Computed electron affinity and ionisation energy of sheets that contain sulfur

The table lists the electron affinity and ionisation energy of 9 sheets that contain sulfur, which we calculate with PBEsol+D3(BJ) in GPAW. A relaxation with PBE+D3(BJ) precedes these calculations and fixes the structures.

| crystal | form | electron affinity (eV) | ionisation energy (eV) |
|---|---|---|---|
| As2S3 | single layer | 3.238 | 5.393 |
| ZnPS3 | single layer | 3.847 | 6.024 |
| CaBiS2F | 2 layers | 4.539 | 4.980 |
| Bi2Sb2Te3S3 | single layer | 4.601 | 5.350 |
| InS | parallel, S over S | 4.652 | 6.101 |
| Sb4Se3S3 | single layer | 5.047 | 5.577 |
| SnSeS | 3 layers | 5.176 | 5.897 |
| SnS2 | 2 layers | 5.237 | 6.618 |
| Sn2SeS3 | 2 layers | 5.402 | 6.277 |

The largest value of the electron affinity belongs to Sn2SeS3 (5.402 eV) and the smallest to As2S3 (3.238 eV). In most cases a larger electron affinity comes with a higher ionisation energy. A comparison of CaBiS2F and As2S3 runs against this tendency. CaBiS2F has the larger electron affinity of the two (4.539 eV against 3.238 eV), while its ionisation energy (4.980 eV) is lower than that of As2S3 (5.393 eV).